### Crystals of space group P-42m that contain selenium compared by formation energy and band gap

We calculate the formation energy and band gap of 15 crystals of space group P-42m that contain selenium. We use PBE and run the calculations in VASP. The table below shows the results. Mean atomic mass is a property of the formula. It is not an output of the calculations.

| crystal | formation energy (eV/atom) | band gap (eV) | mean atomic mass (u) |
|---|---|---|---|
| Sc2CdSe4 | −1.1857 | 1.6 | 74 |
| Zr3HfSe8 | −1.0797 | 0.5 | 90 |
| NaLi2ZrCuSe4 | −1.0681 | 2.1 | 56 |
| NaLi2HfCuSe4 | −1.0666 | 2.2 | 66 |
| Zr2HfTiSe8 | −1.0038 | 0.2 | 87 |
| Mg2ZnCdSe4 | −0.9491 | 1.6 | 68 |
| NaLiTiCu2Se4 | −0.8756 | 1.3 | 58 |
| MgZn2CdSe2S2 | −0.8479 | 1.5 | 61 |
| Li6WSiSe8 | −0.8371 | 0.0 | 55 |
| MgZn2CdSe4 | −0.8087 | 1.2 | 73 |
| MgCd3Se2S2 | −0.7981 | 1.2 | 73 |
| Zn4TeSeO2 | −0.7727 | 0.0 | 63 |
| Zn4TeSe2O | −0.6765 | 0.0 | 70 |
| NaLi2CuMoSe4 | −0.6508 | 0.0 | 57 |
| Cu2AuAsSe4 | −0.0695 | 0.0 | 89 |

The 5 crystals that contain cadmium have a mean band gap of 1.4 eV. The others have a mean of 0.6 eV. As a rule, a larger band gap comes with a lower formation energy. The rule is a tendency, not a law. Zr3HfSe8 has a band gap of 0.5 eV and a formation energy of −1.0797 eV/atom. Mg2ZnCdSe4 has a larger band gap, 1.6 eV. Its formation energy, −0.9491 eV/atom, is nonetheless higher. This pair goes against the trend. MgZn2CdSe2S2 and Zr2HfTiSe8 also break the trend. MgZn2CdSe2S2 has the larger band gap, 1.5 eV against 0.2 eV. Yet its formation energy is higher than that of Zr2HfTiSe8, −0.8479 eV/atom against −1.0038 eV/atom.